This table holds density and density of states near the Fermi level for 8 crystals of space group Cm. The calculations used GFN1-xTB as implemented in tblite 0.8.0.

| crystal | density (g/cm³) | DOS within 0.2 eV of the Fermi level (states/eV per atom) |
|---|---|---|
| TaSi3C4 | 5.8 | 0.542 |
| Ge9Pb | 5.6 | 0.043 |
| Si3Ge2PbC2 | 5.1 | 0.164 |
| TaSi4C5 | 5.0 | 0.366 |
| SiGe6Sn | 4.9 | 0.060 |
| TaSi4Ge5 | 4.8 | 0.826 |
| Si3Ge3SnC | 4.4 | 0.123 |
| Si4Ge4SnC | 4.3 | 0.085 |

Knowing the density of states near the Fermi level of a crystal here does not tell much about its density. Of the crystals, 3 contain tin. Their mean density is 4.5 g/cm³, against 5.3 g/cm³ for the others.